## Lattice parameter a, elastic constant C44 and Debye temperature of crystals with the cubic Laves structure

The table below lists lattice parameter a, elastic constant C44 and Debye temperature for 14 crystals with the cubic Laves structure, calculated with PET-OMAD-S in UPET.

```
crystal  a (Å)  C44 (GPa)  elastic Debye temperature (K)
NaBi2     9.26       12.8                         110.04
RbSb2     9.13       18.3                         182.78
KSb2      9.04       20.5                         195.51
BaPd2     7.93       36.5                         214.65
ZrMo2     7.53       42.3                         272.48
SrPd2     7.78       43.0                         251.95
TaV2      7.05       45.3                         292.43
CaPd2     7.61       50.4                         289.92
LaIr2     7.66       67.5                         238.34
LuRh2     7.38       81.0                         298.40
NaPt2     7.48       88.2                         304.08
NbW2      7.43       98.6                         315.11
MgPt2     7.40       99.5                         305.39
ScPt2     7.42      111.8                         323.10
```

The table shows a tendency for Debye temperature to be higher where elastic constant C44 is higher. LaIr2 and ZrMo2 run against this tendency. LaIr2 has the higher elastic constant C44, 67.5 GPa against 42.3 GPa, yet its Debye temperature is lower: 238.34 K against 272.48 K. At the top of the elastic constant C44 range is ScPt2 with 111.8 GPa. At the bottom is NaBi2 with 12.8 GPa. The 3 crystals that contain platinum have a mean elastic constant C44 of 99.8 GPa. The others average 46.9 GPa.